The table below lists the mean nearest-neighbour distance, formation energy and density of 12 crystals of space group P422, all calculated at the PBE level with VASP.

| crystal | mean nearest-neighbour distance (Å) | formation energy (eV/atom) | density (g/cm³) |
|---|---|---|---|
| Ta8CoNi3 | 2.56 | -0.2380 | 14.836 |
| Hf8Al3Ga | 2.80 | -0.3012 | 10.791 |
| In8CoCuPd2 | 2.78 | -0.1746 | 8.489 |
| Mn2In8CuAu | 2.81 | 0.0232 | 8.335 |
| Mn2ZnIn8Cu | 2.81 | 0.0568 | 7.576 |
| ZrHfNb2O8 | 2.02 | -2.9066 | 7.231 |
| HfTi2MoO8 | 1.95 | -2.7422 | 6.699 |
| HfTi2VO8 | 1.93 | -2.8449 | 6.252 |
| WSnTe8 | 2.89 | 0.0481 | 6.231 |
| NbSbTe8 | 2.95 | -0.0835 | 5.885 |
| Al8Co2NiPt | 2.47 | -0.4934 | 5.516 |
| CaAl4PbTe8 | 2.77 | -0.6071 | 5.010 |

On the whole, crystals with a larger mean nearest-neighbour distance also have a higher formation energy, though the tendency is not without exceptions. The tendency does not hold for NbSbTe8 and Mn2ZnIn8Cu. Although the mean nearest-neighbour distance of NbSbTe8 is larger (2.95 Å as against 2.81 Å), its formation energy of -0.0835 eV/atom is lower than the 0.0568 eV/atom of Mn2ZnIn8Cu. The mean nearest-neighbour distance is largest for NbSbTe8, with 2.95 Å, and smallest for HfTi2VO8, with 1.93 Å.